### Calculated values of band gap, maximum zone-centre phonon frequency without LO shift and mean nearest-neighbour distance for crystals that contain silicon

Calculations with r2SCAN+D3(BJ), carried out in VASP, gave the band gap, maximum zone-centre phonon frequency without LO shift and mean nearest-neighbour distance of 7 crystals that contain silicon shown in the table.

```
crystal  structure  band gap (eV)  max. phonon at Γ, no LO shift (cm⁻¹)  mean nearest-neighbour distance (Å)
SiI3          C2/m            3.0                                500.11                                2.416
SiCl3         C2/m            5.4                                620.46                                2.030
SiGeS4      I4_1/a            1.5                                595.97                                2.156
SiI4         P-43m            2.2                                385.95                                2.438
SiS2     CdI2 type            1.7                                578.59                                2.299
SiGe2C       P-6m2            0.0                                506.53                                2.110
SiBr3         C2/m            4.5                                553.76                                2.202
```

Crystals with a larger mean nearest-neighbour distance generally had a lower maximum zone-centre phonon frequency without LO shift, although the trend was not strict. Compared with SiGe2C, SiS2 had a larger mean nearest-neighbour distance (2.299 Å against 2.110 Å) but a higher maximum zone-centre phonon frequency without LO shift (578.59 cm⁻¹ against 506.53 cm⁻¹), contrary to the trend. The maximum zone-centre phonon frequency without LO shift ranged from 385.95 cm⁻¹ for SiI4 to 620.46 cm⁻¹ for SiCl3.